Calculated electron affinity, ionisation energy and band gap of films with (010) faces

Here we turn to 11 films with (010) faces, whose electron affinity, ionisation energy and band gap were calculated with HISS. All calculations were made in the unnamed code, and the table below sets out the results. Before these calculations were made, the structures were relaxed with HSE06, a different method.

| crystal | crystal structure | film | electron affinity (eV) | ionisation energy (eV) | band gap (eV) |
|---|---|---|---|---|---|
| Pb7Se2S5(010) | C2/m | 8.5 Å | 3.71 | 4.921 | 1.2 |
| Ag2GeTeS2(010) | Imm2 | 11.9 Å | 4.35 | 5.836 | 1.5 |
| Ba2ZnAsN(010) | P2_1/m | 8.3 Å | 1.80 | 3.324 | 1.5 |
| Ga2In2Te5S(010) | Cm | 4.2 Å | 4.08 | 6.361 | 2.3 |
| Sc2TeS2(010) | Immm | 10.1 Å | 3.75 | 6.260 | 2.5 |
| SrS3(010) | Aea2 | 8.1 Å | 2.97 | 6.017 | 3.1 |
| CdSiN2(010) | Pna2_1 | 6.7 Å | 3.37 | 6.621 | 3.2 |
| SrCa4O5(010) | C2/m | 6.8 Å | 1.01 | 4.858 | 3.9 |
| Mg2CdSeS2(010) | Cmc2_1 | 7.1 Å | 3.26 | 7.205 | 3.9 |
| Ba3MoO6(010) | C2/m | 6.0 Å | 1.46 | 5.603 | 4.1 |
| CaO2(010) | C2/c | 7.1 Å | 1.13 | 5.723 | 4.6 |

On the whole, the band gap is smaller where the electron affinity is larger. This is a tendency, not a strict law. Compare CdSiN2(010) with Ba2ZnAsN(010). The electron affinity is 3.37 eV for CdSiN2(010) and 1.80 eV for Ba2ZnAsN(010), so that of CdSiN2(010) is larger. Even so, the band gap of CdSiN2(010), 3.2 eV, is larger than that of Ba2ZnAsN(010), 1.5 eV. Among the 3 crystals that contain oxygen, the mean band gap is 4.2 eV. The remaining crystals have a mean of 2.4 eV.